For 17 films that contain aluminium, we collect here the density of states near the Fermi level and work function as calculated with r2SCAN using GPAW. Before these calculations, all structures were relaxed with PBEsol.

```
crystal         crystal structure                    film  DOS within 0.2 eV of the Fermi level (states/eV per atom)  work function (eV)
AlCu(10-10)                     –  7 Å, Cu at the surface                                                        0.3                4.31
TiTaAl2(110)                 Pmmm                   6.9 Å                                                        0.9                4.50
TiAl3(100)                 I4/mmm                   9.5 Å                                                        0.6                4.40
AlPt5Si4(110)                   –  8 Å, Al at the surface                                                        0.4                4.45
TaAlCo2(110)               P4/mmm                   7.9 Å                                                        0.9                4.60
AlPd(110)               CsCl type                  12.9 Å                                                        0.3                4.82
Al2GaAs3(001)                Immm                  22.4 Å                                                        0.4                4.79
Ba3Al2Si2(010)               Immm                  12.5 Å                                                        0.6                3.15
TiAl3CuPt(010)               Amm2                   3.7 Å                                                        0.6                3.99
Al4CuPt(101)               P4/mmm                  10.1 Å                                                        0.4                4.12
AlB2(10-11)                P6/mmm                  12.2 Å                                                        0.1                4.51
BaMgAlGe2(100)                  –  9 Å, Al at the surface                                                        0.4                3.29
Ta2AlGa(110)                 Pmmm                  11.6 Å                                                        0.5                4.68
ZnAl4Pd(11-20)               R-3m                   8.3 Å                                                        0.4                4.49
TaAl2Pt(010)               Pmc2_1                   5.7 Å                                                        1.0                3.95
TaAlRu2(110)               P4/mmm                   4.4 Å                                                        0.9                4.66
MgAl2Cu(001)                 Cmcm                   7.0 Å                                                        0.4                4.02
```

Among these crystals, AlPd(110) has the largest work function at 4.82 eV, while Ba3Al2Si2(010) has the smallest at 3.15 eV. The work function does not follow the density of states near the Fermi level in any clear way across this set.